Volume per atom and density for a set of crystals that contain iodine

This table gives volume per atom and density for 13 crystals that contain iodine. None of these values are measured. They come from PET-OMat-S calculations carried out in UPET. The mean atomic mass is included for reference. It is fixed by the formula, not computed.

```
crystal     structure  volume per atom (Å³)  density (g/cm³)  mean atomic mass (u)
Au2IBr            R3m                 32.85            7.591                 150.2
AgAuI2            R3m                 35.49            6.535                 139.7
Cs4NbBiI12       R-3m                 50.35            4.317                 130.9
Cs2ScAuI6      P4/mmm                 44.91            4.693                 126.9
KTlI2          P4/mmm                 40.18            5.138                 124.3
Rb2TeI6         Fm-3m                 47.34            4.131                 117.8
K2SnPbI6       P4/mmm                 50.21            3.855                 116.6
K2InAuI6       P4/mmm                 42.06            4.546                 115.1
RbNaSn2I6      P4/mmm                 48.90            3.760                 110.7
CsGeI2Br           C2                 40.88            4.381                 107.8
CsSnIBrCl        Pmm2                 43.07            3.809                  98.8
KSnI2Br          Amm2                 47.66            3.425                  98.3
PrIO           P4/nmm                 27.86            5.639                  94.6
```

The density and the volume per atom tend to move in opposite directions here: a higher density usually comes with a smaller volume per atom. Cs4NbBiI12 and CsSnIBrCl go against this trend. Cs4NbBiI12 has the higher density of the two (4.317 g/cm³ against 3.809 g/cm³), yet its volume per atom (50.35 Å³) is larger than that of CsSnIBrCl (43.07 Å³). Even though its atoms take up more room, Cs4NbBiI12 ends up denser than CsSnIBrCl. The reason is simply that the average atom in Cs4NbBiI12 is heavier, at 130.9 u compared with 98.8 u.